Poisson's ratio and longitudinal speed of sound across crystals that contain molybdenum

For 9 crystals that contain molybdenum, the Poisson's ratio and longitudinal speed of sound given here were computed with LDA, using Quantum ESPRESSO.

| crystal | structure | Poisson's ratio | longitudinal speed of sound (km/s) |
|---|---|---|---|
| VMo | CsCl type | 0.355 | 6.424 |
| NaMoSe3 | cubic perovskite | 0.364 | 4.682 |
| NbMo | CsCl type | 0.333 | 6.114 |
| RuMoSi | half-Heusler | 0.344 | 6.600 |
| NaMoO3 | cubic perovskite | 0.293 | 8.636 |
| NiMo3 | Cu3Au type | 0.351 | 6.197 |
| CrWMo2N4 | P-3m1 | 0.250 | 8.174 |
| WMoN2 | Pmm2 | 0.308 | 7.065 |
| AlRu2Mo | Heusler | 0.339 | 6.456 |

Crystals with a higher Poisson's ratio tend to have a lower longitudinal speed of sound, though the trend is not strict. Compare VMo with NbMo. The former has the higher Poisson's ratio, 0.355 against 0.333, but its longitudinal speed of sound is higher, 6.424 km/s against 6.114 km/s. The longitudinal speed of sound ranges from 4.682 km/s for NaMoSe3 to 8.636 km/s for NaMoO3.